## Results for crystals that contain lead: effective hole mass and effective electron mass

We calculated the effective hole mass and effective electron mass of 8 crystals that contain lead with PBE, using FLEUR, and the results are given below. Before these calculations, the crystal structures were relaxed with PBEsol. The mean atomic mass was not a calculated result but followed from the formula.

| crystal | structure | hole mass (mₑ) | electron mass (mₑ) | mean atomic mass (u) |
|---|---|---|---|---|
| Ba2SnPbO6 | I4/m | 1.51 | 0.33 | 69.7 |
| CdPb3Se3S | R3m | 0.22 | 0.14 | 125.4 |
| MgFePbH6 | F-43m | 2.72 | 0.82 | 32.6 |
| HfTiPb2O6 | P4/mmm | 0.46 | 0.27 | 73.7 |
| CaPbTe2 | R-3m | 0.25 | 0.19 | 125.6 |
| HfTiPb2O6 | Fm-3m | 0.45 | 0.79 | 73.7 |
| Si2SnPbO8 | Pmmm | 1.50 | 0.22 | 42.5 |
| MgPbSe2 | R-3m | 0.26 | 0.25 | 97.4 |

As a tendency, crystals with a larger effective hole mass showed a lower mean atomic mass. One exception was Ba2SnPbO6: its effective hole mass was larger than that of Si2SnPbO8 (1.51 mₑ against 1.50 mₑ), yet its mean atomic mass was higher (69.7 u against 42.5 u). Of all entries, the effective hole mass was largest for MgFePbH6 (2.72 mₑ) and smallest for CdPb3Se3S (0.22 mₑ).